Table of mean nearest-neighbour distance and minimum direct gap for films with (11-20) faces

Here are calculated mean nearest-neighbour distance and minimum direct gap for 11 films with (11-20) faces. The calculations were done with PBEsol in VASP 6.6.1.

```
crystal,crystal structure,film,mean nearest-neighbour distance (Å),minimum direct gap (eV)
Mg2Zn3S5(11-20),R3m,3.9 Å,2.2780,3.099
MgSe(11-20),wurtzite,10.5 Å,2.5269,2.770
ScAgS2(11-20),R3m,3.7 Å,2.4263,2.045
Cd2HgS3(11-20),P3m1,4.1 Å,2.4498,1.754
Ga4InSbAs4(11-20),R3m,4.1 Å,2.4456,1.578
Cd2AsI(11-20),R3m,6.7 Å,2.6204,1.430
YScN2(11-20),–,"8 Å, Sc at the surface",2.1286,1.212
InBP2(11-20),R3m,3.6 Å,2.0364,1.199
LiInTe2(11-20),P3m1,9.0 Å,2.7020,1.090
Mg3P2(11-20),P-3m1,12.4 Å,2.5545,0.919
GaAlN2(11-20),R-3m,8.8 Å,1.9627,0.447
```

The largest minimum direct gap in the table belongs to Mg2Zn3S5(11-20) (3.099 eV), the smallest to GaAlN2(11-20) (0.447 eV). I looked for a link between mean nearest-neighbour distance and minimum direct gap here and did not find a clear one. Of the entries, 3 contain sulfur. Their mean minimum direct gap is 2.299 eV, while the other crystals come to 1.331 eV.